For 15 crystals that contain lead, the minimum direct gap, volume per atom and density were calculated with HSE06 using the unnamed code, and the results are given in the following table. No calculation was needed for the mean atomic mass, which was derived from the formula of each crystal.

| crystal | structure | minimum direct gap (eV) | volume per atom (Å³) | mean atomic mass (u) | density (g/cm³) |
|---|---|---|---|---|---|
| SiSnPb2O8 | Immm | 1.7 | 11.8 | 57.4 | 8.1 |
| CaPbO3 | R-3 | 3.2 | 14.4 | 59.1 | 6.8 |
| PbZrO3 | R3m | 4.2 | 14.7 | 69.3 | 7.8 |
| ScTaPb2O6 | I4/m | 3.5 | 13.3 | 73.6 | 9.2 |
| SiPbP2 | I-42d | 0.8 | 22.4 | 74.3 | 5.5 |
| SnPbO3 | R3m | 4.0 | 13.8 | 74.8 | 9.0 |
| SrPbO2 | P-3m1 | 1.6 | 17.2 | 81.7 | 7.9 |
| MgPb2SeS2 | P-3m1 | 1.3 | 24.4 | 97.0 | 6.6 |
| SnPb3S4 | C2/m | 0.5 | 26.1 | 108.6 | 6.9 |
| CdPb5S6 | C2/m | 1.4 | 25.6 | 111.7 | 7.2 |
| Pb5SeS4 | C2/m | 0.8 | 27.1 | 124.3 | 7.6 |
| Sn2Pb3Se5 | R-3m | 0.3 | 28.5 | 125.4 | 7.3 |
| Pb7Se2S5 | C2/m | 0.8 | 27.4 | 126.3 | 7.7 |
| PbSe | rock salt | 0.8 | 29.4 | 143.1 | 8.1 |
| Pb5Te3Se2 | R-3m | 1.0 | 32.4 | 157.7 | 8.1 |

Of the crystals in the table, Pb5Te3Se2 had the largest volume per atom, at 32.4 Å³, and SiSnPb2O8 the smallest, at 11.8 Å³. The volume per atom and the mean atomic mass generally rose together: a larger volume per atom mostly went with a higher mean atomic mass.

Compared with ScTaPb2O6, CaPbO3 had a larger volume per atom, 14.4 Å³ against 13.3 Å³, and yet a lower mean atomic mass, 59.1 u against 73.6 u, contrary to the tendency. A mean volume per atom of 14.2 Å³ was found for the 6 crystals that contain oxygen, against 27.0 Å³ for the rest.